### Films that contain oxygen compared by minimum direct gap and electron affinity

For 17 films that contain oxygen, the minimum direct gap and electron affinity were computed at the PBE+D3(BJ) level with Quantum ESPRESSO. The table gives the results. Before these calculations, all structures were relaxed with a different method, PBE.

```
crystal        crystal structure                    film  minimum direct gap (eV)  electron affinity (eV)
RbClO3(11-20)                R3m                  12.1 Å                      5.3                    1.12
SiO2(100)                      –   8 Å, O at the surface                      4.6                    4.01
LaClO(100)                P4/nmm                   6.2 Å                      4.1                    1.63
AlPO4(001)                  P2_1                   9.0 Å                      3.8                    4.09
Al2O3(11-20)                 R-3                   9.7 Å                      3.7                    3.65
MgO(001)               rock salt                   8.5 Å                      3.5                    1.70
LaLuO3(11-20)               P3m1                   7.5 Å                      3.1                    1.36
SiGeO4(100)              P-42_1m                   6.5 Å                      2.9                    5.54
MgZnO2(11-20)               P3m1                   4.9 Å                      2.2                    3.49
GeO2(100)                 rutile                   9.0 Å                      2.0                    6.41
Bi2SeO2(101)              I4/mmm                   3.7 Å                      1.9                    3.44
GeSnO4(010)               Pmn2_1                   9.3 Å                      1.5                    6.58
Cs2O(11-20)                    –  8 Å, Cs at the surface                      0.6                    1.43
Sr2CuO3(010)                Immm                   8.0 Å                      0.6                    2.97
CsKO(11-20)                    –   8 Å, K at the surface                      0.5                    1.43
CsRbO(11-20)                   –  8 Å, Rb at the surface                      0.4                    1.46
CdO(110)             zinc blende                  14.6 Å                      0.4                    5.31
```

- In these data, the minimum direct gap does not follow the electron affinity in any clear way.
- Among the 3 crystals that contain germanium, the electron affinity averages 6.18 eV. Outside this group the average is 2.65 eV.
- The electron affinity is largest for GeSnO4(010) at 6.58 eV and smallest for RbClO3(11-20) at 1.12 eV.